Below are 12 crystals that contain oxygen with their formation energy and volume per atom. All values are calculated, with MACE-MPA-0 in MACE 0.3.16.

\begin{tabular}{lrr}
\hline
crystal & formation energy (eV/atom) & volume per atom (Å³) \\
\hline
Ca3SiO (Pm-3m) & -1.5334 & 21.7 \\
Ta3SbO10 (P4mm) & -2.4971 & 19.0 \\
TiSi3O8 (P-4) & -3.0012 & 17.3 \\
Sr2NbPbO6 (Fm-3m) & -2.3999 & 15.8 \\
BaZrSnPbO6 (Pmmm) & -2.4484 & 14.7 \\
ZnCdO2 (Cm) & -1.3326 & 14.6 \\
ScTaGeO (P-6m2) & -1.3646 & 14.4 \\
NbAg2BiO6 (R3) & -1.3076 & 14.4 \\
Zn2Cd2SO3 (P4/mmm) & -0.9794 & 13.9 \\
Sr2ZrOsO6 (P4/mmm) & -2.5656 & 13.8 \\
Sr2AlO4 (I4/mmm) & -2.8114 & 13.4 \\
SrTiAl2O6 (I-42m) & -2.9428 & 10.3 \\
\hline
\end{tabular}

The formation energy ranges from -3.0012 eV/atom for TiSi3O8 to -0.9794 eV/atom for Zn2Cd2SO3. In these data the volume per atom shows no clear dependence on the formation energy.

A mean formation energy of -2.6799 eV/atom is found for the 4 crystals that contain strontium, against -1.8080 eV/atom for the remaining ones. A similar formation energy does not mean a similar volume per atom here: TiSi3O8 (-3.0012 eV/atom) and SrTiAl2O6 (-2.9428 eV/atom) have a volume per atom of 17.3 Å³ and 10.3 Å³.

These results say nothing about whether each crystal can be made. Some of the crystals have so far been described only on paper.